The gap between filled and empty levels, change in volume per atom and distance to the site's neighbours of point defects in crystals that contain nitrogen from calculation

Collected below are the gap between filled and empty levels, change in volume per atom and distance to the site's neighbours of 6 point defects in crystals that contain nitrogen, obtained from r2SCANh calculations carried out with the unnamed plane-wave code.

| crystal | crystal structure | defect | gap between filled and empty levels (eV) | change in volume (%) | mean distance to neighbours (Å) |
|---|---|---|---|---|---|
| Al6C3N2 | R-3m | Ga-doped, cell of 44 atoms | 0.38 | 0.313 | 1.9297 |
| ScN | rock salt | Y-doped, cell of 54 atoms | 0.92 | 1.116 | 2.3221 |
| Si3N4 | P6_3/m | 4.17% Nb | 1.77 | 1.807 | 1.9727 |
| AlN | wurtzite | Br-doped, cell of 72 atoms | 0.25 | 2.818 | 2.4476 |
| AgBC4N4 | P-43m | As-doped, cell of 40 atoms | 4.65 | 3.013 | 1.6402 |
| Ca2NiN2 | I4/mmm | As-doped, cell of 30 atoms | 1.45 | 5.581 | 2.1328 |

Within this set, As-doped AgBC4N4 shows the largest gap between filled and empty levels and Br-doped AlN the smallest. A larger gap between filled and empty levels generally goes along with a smaller distance to the site's neighbours in this table. The tendency is not without exceptions. Thus As-doped Ca2NiN2 has a larger gap between filled and empty levels than Ga-doped Al6C3N2 (1.45 eV against 0.38 eV), yet its distance to the site's neighbours is larger: 2.1328 Å compared with 1.9297 Å.